# Change in volume per atom and distance to the site's neighbours for point defects in crystals that contain nitrogen

For 13 point defects in crystals that contain nitrogen, the table reports change in volume per atom and distance to the site's neighbours. All entries come from r2SCAN calculations run in VASP 6.6.1.

| crystal | crystal structure | defect | change in volume (%) | mean distance to neighbours (Å) |
|---|---|---|---|---|
| Ti2CN | Pmm2 | 12.5% O | −0.5 | 2.22 |
| AlGaPN | R3m | 25% Mg | −0.3 | 1.96 |
| WMoN2 | P3m1 | O-doped, cell of 32 atoms | 0.2 | 2.26 |
| YN | rock salt | C-doped, cell of 32 atoms | 0.7 | 2.48 |
| Al3Ga3PN5 | P3m1 | O-doped, cell of 36 atoms | 1.2 | 2.03 |
| TaMoN2 | P3m1 | 25% C | 1.8 | 2.22 |
| Al4Ga2P3N3 | P3m1 | Te-doped, cell of 48 atoms | 2.0 | 2.55 |
| MoN | P6_3/mmc | 6.25% Cl | 3.1 | 2.35 |
| Ti4C3N | Pm-3m | P-doped, cell of 32 atoms | 3.6 | 2.31 |
| VW2N3 | Amm2 | 25% Sn | 4.3 | 2.25 |
| Y2Sc2InN5 | R-3m | 6.67% Se | 4.4 | 2.58 |
| Zr4CN3 | C2/m | 16.7% S | 5.7 | 2.49 |
| YSc2N3 | P4/mmm | 16.7% Se | 14.2 | 2.65 |

YSc2N3 with 16.7% Se has the largest distance to the site's neighbours in the table, at 2.65 Å, and AlGaPN with 25% Mg the smallest, at 1.96 Å. Change in volume per atom and distance to the site's neighbours tend to rise together here: where the change in volume per atom is larger, the distance to the site's neighbours is usually larger too. Consider VW2N3 with 25% Sn and C-doped YN. Although the change in volume per atom of VW2N3 with 25% Sn is larger (4.3 % against 0.7 %), its distance to the site's neighbours is smaller: 2.25 Å against 2.48 Å. Mean distance to the site's neighbours: 2.57 Å for the 3 crystals that contain yttrium, 2.26 Å for the others.